Using r2SCAN within VASP 6.6.1, we calculated the net spin moment per atom and work function of 6 films that contain molybdenum. The results are collected in the table. The crystal structures entering these calculations had been optimized with PBE.

| crystal | crystal structure | film | net moment per atom (μB) | work function (eV) |
|---|---|---|---|---|
| Cs2Mo(001) | Pnma | 12.6 Å | 1.956 | 1.8 |
| MoGeO4(010) | Cmmm | 6.7 Å | 0.322 | 5.5 |
| NiMoSi(110) | half-Heusler | 5.9 Å | 0.000 | 4.4 |
| MnNi2Mo(001) | – | 11 Å, Mn at the surface | 1.234 | 3.9 |
| FeMo(110) | – | 9 Å, Fe at the surface | 1.412 | 4.3 |
| CoMoSi(110) | half-Heusler | 5.9 Å | 0.000 | 4.8 |

A larger net spin moment per atom is, for the most part, accompanied by a smaller work function. One departure from the trend concerns MoGeO4(010) and NiMoSi(110): the net spin moment per atom of MoGeO4(010) is larger (0.322 μB versus 0.000 μB), yet its work function (5.5 eV) is larger than that of NiMoSi(110) (4.4 eV).